## Crystals that contain tin: volume per atom, shear modulus and minimum optical phonon frequency

Calculations with SevenNet-0 in SevenNet supplied the volume per atom, shear modulus and minimum optical phonon frequency for the 15 crystals that contain tin listed here. Mean atomic masses follow from the chemical formulas and are therefore not computed quantities.

| crystal | structure | volume per atom (Å³) | shear modulus (GPa) | mean atomic mass (u) | min. optical phonon at Γ (cm⁻¹) |
|---|---|---|---|---|---|
| Si2GeSnO8 | C2/m | 9.53 | 133 | 31.29 | 138 |
| SiGe2SnO8 | Cmmm | 9.98 | 115 | 35.00 | 154 |
| TiSnPb2O6 | Fm-3m | 13.27 | 66 | 67.70 | -137 |
| Ti5SnP6 | C2/m | 16.36 | 47 | 45.32 | 66 |
| CoNiPd4Sn2 | Pmmm | 15.43 | 40 | 97.59 | 65 |
| Si3SnO8 | C2 | 16.54 | 25 | 27.58 | 67 |
| Ca3SnS | Pm-3m | 29.69 | 22 | 54.20 | 53 |
| NiAgSn2 | P-3m1 | 20.49 | 21 | 101.00 | 96 |
| InNi3Sn3 | Cm | 18.28 | 21 | 92.43 | 65 |
| Ni3Sn2Bi2 | Cm | 19.80 | 18 | 118.78 | 59 |
| CuAg2Sn | Pm | 17.82 | 13 | 99.50 | 42 |
| Zn2SnPbAs4 | Ama2 | 27.28 | 12 | 94.54 | 31 |
| Sn6O | P-31m | 23.36 | 9 | 104.04 | -28 |
| AuPdSn8 | C222 | 25.63 | 8 | 125.31 | 19 |
| AgAu2Sn3 | R-3c | 23.86 | 6 | 142.99 | 13 |

The shear modulus ranges from 6 GPa for AgAu2Sn3 to 133 GPa for Si2GeSnO8. As a rule, though not without exceptions, the shear modulus falls as the mean atomic mass rises. The tendency does not hold everywhere. For TiSnPb2O6, the mean atomic mass is 67.70 u, above the 27.58 u of Si3SnO8, but the shear modulus of TiSnPb2O6, 66 GPa, is higher than that of Si3SnO8, 25 GPa. Also at odds with the trend are NiAgSn2 and Zn2SnPbAs4. The mean atomic mass of NiAgSn2, 101.00 u, is higher than that of Zn2SnPbAs4, 94.54 u, whereas the shear modulus of NiAgSn2, 21 GPa, is higher than the 12 GPa found for Zn2SnPbAs4. The 3 crystals that contain silicon have a mean shear modulus of 91 GPa, the others one of 24 GPa. In the table of phonon frequencies, a negative value stands for an imaginary frequency. Its presence means that the structure is not stable in this form.